Listed here are 9 crystals of space group C2/m that contain oxygen with their maximum atomic spin moments, as calculated with r2SCAN in VASP 6.6.1. The structures used here had been relaxed beforehand with PBE+U, not with the method of the calculations themselves. Of the quantities listed, only the mean atomic mass is not a calculated value, because it is given by the formula.

```
crystal	max. spin moment of an atom (μB)	mean atomic mass (u)
Mn3Fe4HgO12	4.0	39
LuMn6FeO12	3.9	38
MgFe3Ge2O8	3.6	33
KMn2Mo2O10	3.6	33
Cs2K2Mn3O6	3.5	47
K2ZrCo2O6	2.9	35
Na3V3CrO8	2.8	27
V2Cr2TlO10	1.8	38
V4InTlO9	1.1	44
```

Between mean atomic mass and maximum atomic spin moment there is no evident link in these data.

Not all of these crystals need be possible to make, and calculations of this kind cannot settle the question. Some exist only on paper.